# Calculated defect formation energy and outward shift of the neighbours of magnesium vacancies

The table that follows gathers 13 magnesium vacancies together with their defect formation energy and outward shift of the neighbours. The values are not measured but calculated, with SevenNet-l3i5 as implemented in SevenNet 0.13.0.

\begin{tabular}{lrrrr}
\hline
crystal & crystal structure & defect & defect formation energy (eV) & mean outward shift of neighbours (Å) \\
\hline
Mg2Mn2N & P4/mmm & Mg vacancy, cell of 29 atoms & -0.979 & -0.793 \\
MgSnSb2 & R3m & Mg vacancy, cell of 27 atoms & 1.516 & -0.420 \\
MgTe & wurtzite & Mg vacancy, cell of 35 atoms & 0.481 & -0.232 \\
MgRuSn4 & I4/mcm & Mg vacancy, cell of 23 atoms & 0.539 & -0.082 \\
LaMg2Te3F & P-6m2 & Mg vacancy, +1.6\% biaxial strain in the (0001) plane, cell of 27 atoms & 2.160 & -0.034 \\
MgCuSi & P-62m & Mg vacancy, cell of 26 atoms & 1.418 & -0.032 \\
MgO & rock salt & Mg vacancy, cell of 31 atoms & 2.599 & 0.092 \\
Mg3ZnO4 & Pm-3m & Mg vacancy, cell of 31 atoms & 7.017 & 0.109 \\
MgPb3Se4 & R-3m & Mg vacancy, cell of 31 atoms & 2.718 & 0.117 \\
Mg4ZnO5 & I4/m & Mg vacancy, cell of 39 atoms & 6.925 & 0.144 \\
MgZnF4 & Cmmm & Mg vacancy, −2\% biaxial strain in the (001) plane, cell of 23 atoms & 11.991 & 0.157 \\
KMgP & P4/nmm & Mg vacancy, cell of 23 atoms & 2.741 & 0.157 \\
MgZnO2 & R-3m & Mg vacancy, +2.4\% biaxial strain in the (0001) plane, cell of 27 atoms & 6.547 & 0.196 \\
\hline
\end{tabular}

There is a tendency, though not a strict one, for the outward shift of the neighbours to increase with the defect formation energy. Consider the Mg vacancy in Mg3ZnO4 and the Mg vacancy in KMgP. The defect formation energy is 7.017 eV for the Mg vacancy in Mg3ZnO4 and 2.741 eV for the Mg vacancy in KMgP, so the Mg vacancy in Mg3ZnO4 has the higher defect formation energy. Its outward shift of the neighbours, however, is smaller: 0.109 Å, as against 0.157 Å. A further exception concerns the Mg vacancy in MgSnSb2 and the Mg vacancy in MgRuSn4: the Mg vacancy in MgSnSb2 has the higher defect formation energy (1.516 eV against 0.539 eV), yet its outward shift of the neighbours of -0.420 Å is smaller than the -0.082 Å of the Mg vacancy in MgRuSn4. The defects are neutral, and their energies are for atoms exchanged with the pure elements.